# Calculated mean nearest-neighbour distance and net spin moment per atom of crystals that contain vanadium

For 13 crystals that contain vanadium, the mean nearest-neighbour distance and net spin moment per atom were calculated with HSE06, using the unnamed plane-wave code, and are given below. The mean atomic mass was taken from the formula and was not calculated.

```
crystal           mean atomic mass (u)  mean nearest-neighbour distance (Å)  net moment per atom (μB)
VAg3 (P4/mmm)                     93.6                                 2.87                      0.00
MgVO2 (C2/m)                      26.8                                 2.09                      0.00
V2CuO6 (P-1)                      29.0                                 1.72                      0.11
TiVO4 (Pnc2)                      27.1                                 1.87                      0.17
Mg4VO5 (I4/m)                     22.8                                 2.09                      0.30
HfVF6 (Fm-3m)                     42.9                                 2.01                      0.38
V2WO6 (P4_2/mnm)                  42.4                                 1.93                      0.44
V3Al (Pm-3n)                      45.0                                 2.45                      0.52
V2Zn5Al (C222)                    57.0                                 2.70                      0.63
HfVCo2 (P4/mmm)                   86.8                                 2.66                      0.81
HfV3Co4 (Im-3m)                   70.9                                 2.59                      0.93
VCo (CsCl type)                   54.9                                 2.52                      1.01
VPt (CsCl type)                  123.0                                 2.71                      1.46
```

- Of the crystals in the table, VAg3 had the largest mean nearest-neighbour distance, at 2.87 Å, and V2CuO6 the smallest, at 1.72 Å.
- Where the mean atomic mass was higher, the mean nearest-neighbour distance was usually larger too.
- One counterexample was V2CuO6, whose mean atomic mass of 29.0 u was higher than that of Mg4VO5, at 22.8 u. Its mean nearest-neighbour distance, 1.72 Å, was nevertheless smaller than the 2.09 Å found for Mg4VO5.
- A further exception was found for V2WO6 and MgVO2: V2WO6 had the higher mean atomic mass (42.4 u against 26.8 u), yet its mean nearest-neighbour distance was smaller than that of MgVO2 (1.93 Å against 2.09 Å).